# The density and volume per atom of crystals that contain tin

None of the values in this table are measured. The density and volume per atom of these 7 crystals that contain tin come from PET-MAD-S 1.6+D3(BJ) calculations carried out in UPET 0.3.1. Unlike the other columns, the mean atomic mass needs no calculation, since the formula alone fixes it.

```
crystal             mean atomic mass (u)  density (g/cm³)  volume per atom (Å³)
SrCa2SnF8 (P4mm)                    36.5            4.107                  14.8
SiGeSn2O8 (Pmmm)                    38.8            6.235                  10.3
SiGe4SnN8 (Pm)                      39.2            5.225                  12.5
BaSnF4 (P4/nmm)                     55.3            5.472                  16.8
SnS2 (Fd-3m)                        60.9            4.390                  23.1
SnSeS (P6_3mc)                      76.6            5.207                  24.4
CdCu2SnSe4 (I-42m)                  84.3            5.795                  24.1
```

Of all the crystals listed, SnSeS has the largest volume per atom (24.4 Å³) and SiGeSn2O8 the smallest (10.3 Å³). In most cases, going to a crystal with a larger volume per atom also brings a higher mean atomic mass. A counterexample is SrCa2SnF8, which has a larger volume per atom than SiGeSn2O8 (14.8 Å³ against 10.3 Å³) and still a mean atomic mass that is lower (36.5 u against 38.8 u).